Calculations with PET-OMat-S in UPET provided the elastic constant C44, maximum zone-centre phonon frequency without LO shift, elastic constant C13 and density of 12 crystals of space group P4/mmm, which are listed in the table below.

| crystal | C44 (GPa) | max. phonon at Γ, no LO shift (cm⁻¹) | C13 (GPa) | density (g/cm³) |
|---|---|---|---|---|
| NaSmS2 | 21.78 | 260 | 21.9 | 4.274 |
| MnFe2Co3 | 112.79 | 280 | 108.6 | 8.660 |
| Hg4Te2SeS | 15.77 | 139 | 36.6 | 9.198 |
| ZnPt6Sn | 72.42 | 179 | 176.4 | 17.660 |
| LaVSO2 | 23.67 | 470 | 32.8 | 5.454 |
| Sr2MnFeO6 | 89.84 | 529 | 71.1 | 5.370 |
| Fe3Co2Pd | 99.88 | 260 | 152.3 | 8.832 |
| LaZnPt2 | 24.96 | 158 | 89.0 | 12.619 |
| Ti2AlMo | 53.88 | 302 | 91.8 | 5.602 |
| BaPd2Sb2 | 23.22 | 174 | 37.9 | 7.599 |
| LiCdCu6 | 54.97 | 424 | 97.1 | 8.013 |
| GaTlSeS | 16.88 | 180 | 33.3 | 6.777 |

The table shows a tendency for the elastic constant C44 to be higher in crystals whose elastic constant C13 is higher. The comparison of Hg4Te2SeS with NaSmS2 departs from the trend: the elastic constant C13 is 36.6 GPa for Hg4Te2SeS and 21.9 GPa for NaSmS2, but the elastic constant C44 is 15.77 GPa and 21.78 GPa, so Hg4Te2SeS has the lower value. Averaged over the 4 crystals that contain sulfur, the elastic constant C13 is 31.1 GPa. For the remaining crystals the mean is 103.0 GPa.